Table of minimum optical phonon frequency, maximum zone-centre phonon frequency without LO shift, density and mean nearest-neighbour distance for crystals that contain titanium

This step of the workflow collects the minimum optical phonon frequency, maximum zone-centre phonon frequency without LO shift, density and mean nearest-neighbour distance of 15 crystals that contain titanium, each calculated with SevenNet-l3i5 using SevenNet 0.13.0.

| crystal | structure | min. optical phonon at Γ (cm⁻¹) | max. phonon at Γ, no LO shift (cm⁻¹) | density (g/cm³) | mean nearest-neighbour distance (Å) |
|---|---|---|---|---|---|
| YTiAl2O6 | R32 | -251.5 | 740 | 4.79 | 1.939 |
| HfTi3O8 | C2/m | -166.8 | 763 | 5.57 | 1.978 |
| HfTiTa2N4 | P2/m | -87.2 | 536 | 12.43 | 2.185 |
| SrTi2SnO6 | P4mm | -77.5 | 838 | 4.86 | 1.992 |
| Zr4Ti4Ag3Au | I4mm | 37.7 | 220 | 7.68 | 2.874 |
| La3TiAl2O9 | P4/mmm | 52.2 | 687 | 6.35 | 2.067 |
| Sr2TiPbO6 | Amm2 | 56.7 | 701 | 6.07 | 2.077 |
| TiNbO4 | Pmn2_1 | 70.1 | 605 | 4.94 | 2.005 |
| Ti2NiPtSi2 | Pmn2_1 | 88.4 | 413 | 7.91 | 2.453 |
| Ti2Co2NiSi4 | P3m1 | 91.4 | 399 | 5.04 | 2.351 |
| Hf2TiMoSi4 | Pm | 102.6 | 450 | 8.05 | 2.523 |
| Zr2TiWSi4 | Pm | 113.7 | 430 | 6.80 | 2.542 |
| TiWN | R3m | 131.4 | 510 | 11.39 | 2.100 |
| TiNbC2 | R-3m | 162.9 | 683 | 6.32 | 2.201 |
| TiNbC | P3m1 | 196.7 | 577 | 6.13 | 2.149 |

As a general tendency, the mean nearest-neighbour distance and the maximum zone-centre phonon frequency without LO shift move in opposite directions: crystals whose mean nearest-neighbour distance is larger usually have a lower maximum zone-centre phonon frequency without LO shift. TiWN and TiNbC2 are one counterexample. The mean nearest-neighbour distance of TiNbC2 (2.201 Å) is larger than that of TiWN (2.100 Å), but the maximum zone-centre phonon frequency without LO shift of TiNbC2 (683 cm⁻¹) is higher than that of TiWN (510 cm⁻¹). Likewise, SrTi2SnO6 has a larger mean nearest-neighbour distance than YTiAl2O6 (1.992 Å and 1.939 Å), while its maximum zone-centre phonon frequency without LO shift is higher than that of YTiAl2O6 (838 cm⁻¹ and 740 cm⁻¹). The mean nearest-neighbour distance ranges from 1.939 Å for YTiAl2O6 to 2.874 Å for Zr4Ti4Ag3Au. By convention, the phonon frequencies in this table are given as negative when they are imaginary. A structure with such a frequency is not stable in its present form. The calculations describe the crystals as given, but they do not establish that all of them can be made. Some have so far existed only on paper.